The values in the following table, the band gap and effective electron mass of 6 crystals that contain zinc, were obtained from PBE+D3(BJ) calculations in GPAW. All structures had been relaxed with r2SCAN before the properties were calculated with a different method. The mean atomic mass in the table is not a result of the calculations but follows directly from the formula.

```json
[
  {"crystal": "ZnBe2F6 (C222)", "mean atomic mass (u)": 21.9, "band gap (eV)": 5.9, "electron mass (mₑ)": 0.75},
  {"crystal": "ZnCdSi2O6 (R3)", "mean atomic mass (u)": 33.0, "band gap (eV)": 2.9, "electron mass (mₑ)": 0.31},
  {"crystal": "Mg3Zn3Cd2S8 (Cmm2)", "mean atomic mass (u)": 46.9, "band gap (eV)": 2.2, "electron mass (mₑ)": 0.20},
  {"crystal": "Mg3Zn3Cd2Se8 (Cmm2)", "mean atomic mass (u)": 70.4, "band gap (eV)": 1.5, "electron mass (mₑ)": 0.13},
  {"crystal": "Mg3Zn3Cd2Te8 (Cmm2)", "mean atomic mass (u)": 94.7, "band gap (eV)": 1.4, "electron mass (mₑ)": 0.12},
  {"crystal": "ZnCd6HgSe8 (P1)", "mean atomic mass (u)": 98.3, "band gap (eV)": 0.4, "electron mass (mₑ)": 0.05}
]
```

The band gap ranges from 0.4 eV for ZnCd6HgSe8 up to 5.9 eV for ZnBe2F6. Ranking the crystals by band gap turns their ranking by mean atomic mass exactly upside down. Along the series Mg3Zn3Cd2S8 2.2 eV, Mg3Zn3Cd2Se8 1.5 eV, Mg3Zn3Cd2Te8 1.4 eV, in which a single element moves down its group, the band gap falls at each step.